The densities of states near the Fermi level in the following table were computed in GPAW with RPBE, for 17 crystals that contain tin. These values were computed on structures that had already been relaxed with PBE. I added the mean atomic mass for comparison. It comes from the formula, not from the calculations.

| crystal | DOS within 0.2 eV of the Fermi level (states/eV per atom) | mean atomic mass (u) |
|---|---|---|
| Ni3Ag3Sn2 (R3m) | 0.55 | 92.1 |
| NiCu2Sn (Cmcm) | 0.46 | 76.1 |
| YZnSn (Imma) | 0.58 | 91.0 |
| HfSnS4 (Cmmm) | 0.06 | 70.9 |
| LaFe3Sn2 (P6/mmm) | 0.92 | 90.6 |
| Sr2TaSnO6 (C2/m) | 0.22 | 57.1 |
| LiPd2Sn (Heusler) | 0.40 | 84.6 |
| Cu3Ag3Sn2 (R3m) | 0.24 | 94.0 |
| CaZrPd2Sn2 (R3m) | 0.73 | 96.9 |
| LiTlSnSb2 (P-4m2) | 0.27 | 114.7 |
| GeSn3C2 (P3m1) | 0.22 | 75.5 |
| InAgSn2 (C2/m) | 0.44 | 115.0 |
| Cd2Sn2TeS3 (Pmmm) | 0.20 | 85.8 |
| Sr2RuSnO6 (C2/m) | 0.51 | 49.1 |
| Cu5AgSn2 (Amm2) | 0.27 | 82.9 |
| ZnSnTe2 (R-3m) | 0.31 | 109.8 |
| Co4SnP (P-6m2) | 1.04 | 64.2 |

Comparing the density of states near the Fermi level with the mean atomic mass, there is no clear relation between them for this set of crystals. The density of states near the Fermi level ranges from 0.06 states/eV per atom for HfSnS4 to 1.04 states/eV per atom for Co4SnP. Some of these crystals exist only on paper, and calculations like these don't show which of them can actually be made.